# Crystals of space group Cm compared by effective electron masses

We calculated the effective electron masses of 7 crystals of space group Cm with GFN1-xTB, running the calculations in tblite 0.8.0. The table gathers the results. The geometry of each crystal comes from an earlier relaxation with PBE+D3(BJ), a separate method. The mean atomic mass in the table is not a result of the calculations. It follows directly from the chemical formula.

```
crystal     electron mass (mₑ)  mean atomic mass (u)
WMo3Se4S4                 0.90                 76.32
Mo4TeSe4S3                0.92                 76.96
WMoSeS3                   0.79                 75.82
W4Se3S5                   0.62                 94.38
W2MoSeS5                  0.97                 78.10
MoSeS                     0.84                 68.99
W2Mo2SeS7                 0.92                 71.91
```

The largest effective electron mass belongs to W2MoSeS5 (0.97 mₑ), the smallest to W4Se3S5 (0.62 mₑ). Knowing the mean atomic mass of a crystal in this table tells you little about its effective electron mass.